**Crystals of space group P3m1 and their basal-plane phonon-limited resistivity at 300 K, product of resistivity and mean free path and volume per atom**

The table below lists the basal-plane phonon-limited resistivity at 300 K, product of resistivity and mean free path and volume per atom of 6 crystals of space group P3m1, all calculated with r2SCAN in the unnamed code.

| crystal | basal-plane phonon-limited resistivity at 300 K (μΩ cm) | resistivity × mean free path (×10⁻¹⁶ Ω m²) | volume per atom (Å³) |
|---|---|---|---|
| Cu3AgPt2 | 3 | 8.728 | 13.9 |
| TaWC | 13 | 11.053 | 13.1 |
| Ta3VN2 | 28 | 10.689 | 12.7 |
| NbW2CN2 | 30 | 12.835 | 10.5 |
| TaMo2CN2 | 31 | 13.862 | 10.4 |
| TiVCN | 38 | 21.118 | 9.2 |

The order by basal-plane phonon-limited resistivity at 300 K is the order by volume per atom turned around, for every crystal in the table. Of all the crystals listed, Cu3AgPt2 has the largest volume per atom (13.9 Å³) and TiVCN the smallest (9.2 Å³).